## Point defects in crystals that contain hafnium, computed maximum gap near the Fermi level, change in volume per atom and substitution energy

Calculations with r2SCAN+rVV10 in the unnamed code gave maximum gap near the Fermi level, change in volume per atom and substitution energy for 12 point defects in crystals that contain hafnium. The results are listed below.

| crystal | crystal structure | defect | max. gap near the Fermi level (eV) | change in volume (%) | substitution energy (eV) |
|---|---|---|---|---|---|
| BaHfN2 | P4/nmm | Ti-doped, cell of 32 atoms | 1.49 | −1.378 | 0.29 |
| SrHfO3 | I4/mcm | Zr-doped, cell of 40 atoms | 4.63 | 0.225 | 0.31 |
| HfPtSn2S8 | P3m1 | Se-doped, cell of 36 atoms | 1.03 | 0.688 | 0.31 |
| Hf2SnSe3S3 | P3m1 | In-doped, cell of 36 atoms | 0.73 | −1.002 | 0.46 |
| HfCu2Se3 | C2/m | P-doped, cell of 24 atoms | 0.36 | −1.579 | 0.97 |
| HfSiC2 | P3m1 | Ga-doped, cell of 72 atoms | 1.38 | 0.397 | 1.84 |
| Hf2PtS6 | P-3m1 | P-doped, cell of 36 atoms | 0.62 | −1.581 | 2.96 |
| Ba3HfTi2O9 | Pmm2 | Pb-doped, cell of 30 atoms | 2.74 | −0.338 | 4.50 |
| HfS2 | CdI2 type | Re-doped, cell of 27 atoms | 0.86 | −1.589 | 4.89 |
| Hf3N4 | I-43d | Ir-doped, cell of 28 atoms | 0.46 | 0.864 | 7.54 |
| HfO2 | P4_2/nmc | Te-doped, cell of 48 atoms | 3.81 | 0.774 | 9.36 |
| HfSiO4 | I4_1/amd | Cu-doped, cell of 48 atoms | 4.72 | −0.500 | 13.80 |

The substitution energy is highest for Cu-doped HfSiO4 (13.80 eV) and lowest for Ti-doped BaHfN2 (0.29 eV). In this table, the change in volume per atom does not follow the substitution energy in any clear way.

All defects are neutral. Energies refer to exchange of atoms with the pure elements.